Crystals of space group P4/mmm: volume per atom, formation energy and maximum atomic spin moment

Calculations with PBE+U in VASP supply the volume per atom, formation energy and maximum atomic spin moment of 12 crystals of space group P4/mmm, and these values make up the table below.

\begin{tabular}{lrrr}
\hline
crystal & volume per atom (Å³) & formation energy (eV/atom) & max. spin moment of an atom (μB) \\
\hline
LaGdCr2O6 & 11.78 & -3.04 & 6.8 \\
SrV2TlO6 & 11.97 & -2.33 & 0.9 \\
K2NbVO6 & 12.47 & -2.50 & 0.0 \\
Rb2KNi3F9 & 13.89 & -2.65 & 1.9 \\
RbKCo2F6 & 14.28 & -2.66 & 2.8 \\
Rb3ZnNi2F9 & 14.31 & -2.69 & 1.9 \\
KNb3Mn2O10 & 14.70 & -2.57 & 4.7 \\
RbEu2Ta3O10 & 15.23 & -3.34 & 6.7 \\
K4FeCuF8 & 16.42 & -2.71 & 3.8 \\
Rb2CaMnF6 & 17.18 & -3.38 & 4.7 \\
Eu4Cu4Pd8C & 17.72 & -0.17 & 6.7 \\
Eu4Ga16Rh3 & 19.58 & -0.50 & 6.7 \\
\hline
\end{tabular}

In this table, the maximum atomic spin moment and the formation energy show no clear relation to each other.